Data set on crystals that contain gallium: formation energy and mean nearest-neighbour distance

In the table, 6 crystals that contain gallium are listed together with their formation energy and mean nearest-neighbour distance, obtained from PBEsol calculations performed in VASP 6.6.1. No calculation is involved in the mean atomic mass, which is determined by the formula.

| crystal | structure | mean atomic mass (u) | formation energy (eV/atom) | mean nearest-neighbour distance (Å) |
|---|---|---|---|---|
| Ga2InB2As5 | I-4m2 | 65.05 | 0.0450 | 2.2843 |
| Al2Ga2SbAs3 | Cmm2 | 67.49 | −0.2786 | 2.4921 |
| NbGaC2 | P-3m1 | 46.66 | 0.2986 | 2.0447 |
| Ga2GeTe4 | I-4m2 | 103.21 | −0.0690 | 2.7833 |
| Ta6GaPb | Pm-3 | 170.33 | 0.0966 | 2.6590 |
| Sc2V2AlGaAs2 | P2_1 | 54.79 | −0.5142 | 2.5546 |

The mean nearest-neighbour distances roughly follow the mean atomic masses, with the larger mean nearest-neighbour distances found mostly among the crystals of higher mean atomic mass. Compare Ga2InB2As5 and Sc2V2AlGaAs2: the mean atomic mass is higher for Ga2InB2As5 (65.05 u against 54.79 u), whereas the mean nearest-neighbour distance of Ga2InB2As5 is smaller (2.2843 Å against 2.5546 Å). This does not follow the tendency. Of the crystals listed, Ga2GeTe4 has the largest mean nearest-neighbour distance, 2.7833 Å, and NbGaC2 has the smallest mean nearest-neighbour distance, 2.0447 Å.